### Formation energy and Young's modulus across crystals that contain magnesium

Below are 9 crystals that contain magnesium with their formation energy and Young's modulus, each calculated with SevenNet-0+D3(BJ) using SevenNet 0.13.0.

```
crystal     structure  formation energy (eV/atom)  Young's modulus (GPa)
MgMnSe2         P-4m2                      -0.815                   30.8
MgMnS2          P-4m2                      -1.083                   46.8
MgZnCd4O6          C2                      -1.382                   63.1
MgI2        CdI2 type                      -1.383                   19.7
MgPbO2           P4mm                      -1.695                   44.1
MgIn4CdO8       F-43m                      -1.753                  113.6
Mg2Zn2CdO5        R3m                      -1.864                   87.0
Mg3Zn4CdO8         Pm                      -1.891                  101.9
Mg4ZnCdO6       P-3m1                      -2.306                  192.2
```

- Mg4ZnCdO6 has the highest Young's modulus in the table (192.2 GPa), and MgI2 has the lowest (19.7 GPa).
- The formation energy tends to be lower where the Young's modulus is higher.
- MgMnS2 runs against this: its Young's modulus is higher than that of MgI2 (46.8 GPa against 19.7 GPa), but its formation energy is higher (-1.083 eV/atom against -1.383 eV/atom).
- Averaged over the 5 crystals that contain cadmium, the Young's modulus is 111.6 GPa. The remaining crystals average 35.4 GPa.

Some of these crystals exist only on paper, and calculations of this kind cannot show whether all of them can be made.